### Results for crystals that contain scandium: longitudinal speed of sound and maximum zone-centre phonon frequency without LO shift

Each of the 9 crystals that contain scandium in the table has been treated with PBEsol in SIESTA, and the longitudinal speed of sound and maximum zone-centre phonon frequency without LO shift given there are the results of these calculations.

| crystal | structure | longitudinal speed of sound (km/s) | max. phonon at Γ, no LO shift (cm⁻¹) |
|---|---|---|---|
| ScInN2 | R-3m | 7.225 | 573.11 |
| ScAuSn | half-Heusler | 4.209 | 202.17 |
| ScRu | CsCl type | 5.641 | 224.43 |
| ScAs | rock salt | 5.838 | 247.36 |
| ScTaO4 | Cmmm | 6.990 | 820.44 |
| Sc2CdO4 | spinel | 6.825 | 629.68 |
| ScP | rock salt | 7.436 | 322.00 |
| ScBi | rock salt | 3.737 | 194.40 |
| ScPt3 | Cu3Au type | 4.711 | 239.71 |

Where the longitudinal speed of sound is higher, the maximum zone-centre phonon frequency without LO shift is usually higher too. Counter to this trend, the longitudinal speed of sound of ScP (7.436 km/s) is higher than that of ScTaO4 (6.990 km/s), and yet the maximum zone-centre phonon frequency without LO shift of ScP (322.00 cm⁻¹) is lower than that of ScTaO4 (820.44 cm⁻¹). The highest longitudinal speed of sound in the table, 7.436 km/s, belongs to ScP, whereas ScBi has the lowest, 3.737 km/s.